# Formation energy, mean nearest-neighbour distance and effective electron mass of crystals of space group Fm-3m

For 11 crystals of space group Fm-3m I have put together the formation energy, mean nearest-neighbour distance and effective electron mass below. None of these numbers are measured. They come from r2SCAN calculations run in VASP. Only the mean atomic mass is not a calculated value here. It is taken from the formula of each crystal.

| crystal | formation energy (eV/atom) | mean atomic mass (u) | mean nearest-neighbour distance (Å) | electron mass (mₑ) |
|---|---|---|---|---|
| BaSrHf2O6 | -3.733 | 68 | 2.2390 | 0.48 |
| K2SiF6 | -3.415 | 24 | 1.9556 | 0.56 |
| Na3YF6 | -3.392 | 27 | 2.3207 | 0.61 |
| Rb2GeF6 | -3.006 | 40 | 2.0800 | 0.64 |
| Sr2LiReO6 | -2.556 | 46 | 2.0783 | 0.96 |
| Ba2SrSeO6 | -2.363 | 54 | 2.1033 | 0.52 |
| Cs3LuBr6 | -2.175 | 105 | 3.1167 | 0.39 |
| KInAg2F6 | -1.997 | 48 | 2.3072 | 0.55 |
| CsGaCl3 | -1.635 | 62 | 2.7040 | 0.36 |
| KSn2BiO6 | -1.583 | 58 | 2.1925 | 0.29 |
| Cs2SnBr6 | -1.572 | 96 | 2.9083 | 0.42 |

The mean nearest-neighbour distance ranges from 1.9556 Å for K2SiF6 up to 3.1167 Å for Cs3LuBr6. On the whole, the mean nearest-neighbour distance goes up with the mean atomic mass: where the mean atomic mass is higher, the mean nearest-neighbour distance is mostly larger too.

Compare Ba2SrSeO6 with Na3YF6: the mean atomic mass is 54 u for Ba2SrSeO6 and 27 u for Na3YF6, so Ba2SrSeO6 has the higher mean atomic mass. Even so, its mean nearest-neighbour distance of 2.1033 Å is smaller than the 2.3207 Å of Na3YF6. The same kind of exception shows up for KSn2BiO6 and KInAg2F6. Going by mean atomic mass, KSn2BiO6 is ahead with 58 u to 48 u, and still its mean nearest-neighbour distance of 2.1925 Å is smaller than the 2.3072 Å we get for KInAg2F6.